Below you find the maximum gap near the Fermi level and change in volume per atom for 14 point defects in crystals that contain oxygen. The numbers are calculated values. We used PBEsol in Quantum ESPRESSO.

| crystal | crystal structure | defect | max. gap near the Fermi level (eV) | change in volume (%) |
|---|---|---|---|---|
| MgTiO3 | R-3 | 16.7% P | 0.9 | 19.5 |
| Si3SnO8 | Cmmm | Sb-doped, cell of 24 atoms | 1.4 | 9.4 |
| SnO2 | P4_2/mnm | Ge-doped, cell of 24 atoms | 1.1 | 6.8 |
| GeO2 | P3_221 | 16.7% Bi | 2.3 | 6.6 |
| NaCrO2 | R-3m | S-doped, cell of 28 atoms | 1.2 | 5.1 |
| LaTa3O9 | C2/m | Cl-doped, cell of 26 atoms | 2.5 | 3.3 |
| LaB2ClO4 | P-1 | Co-doped, cell of 32 atoms | 2.0 | 3.1 |
| TiMnO3 | R3c | Ag-doped, cell of 40 atoms | 0.6 | 0.8 |
| Na3AgO | Pm-3m | Hg-doped, cell of 35 atoms | 0.3 | 0.4 |
| ZrSO | P2_13 | Cl-doped, cell of 24 atoms | 2.4 | 0.2 |
| PbTiO3 | P4mm | 25% Al | 2.2 | −0.3 |
| InGaZnO4 | R3m | Li-doped, cell of 28 atoms | 1.7 | −0.6 |
| Ca3GeO | Imma | P-doped, cell of 30 atoms | 0.2 | −0.9 |
| Ta2O5 | C2/m | F-doped, cell of 28 atoms | 3.3 | −1.9 |

Knowing the change in volume per atom of a crystal in this table does not tell you much about its maximum gap near the Fermi level. The change in volume per atom spans a range from −1.9 % for F-doped Ta2O5 to 19.5 % for MgTiO3 with 16.7% P.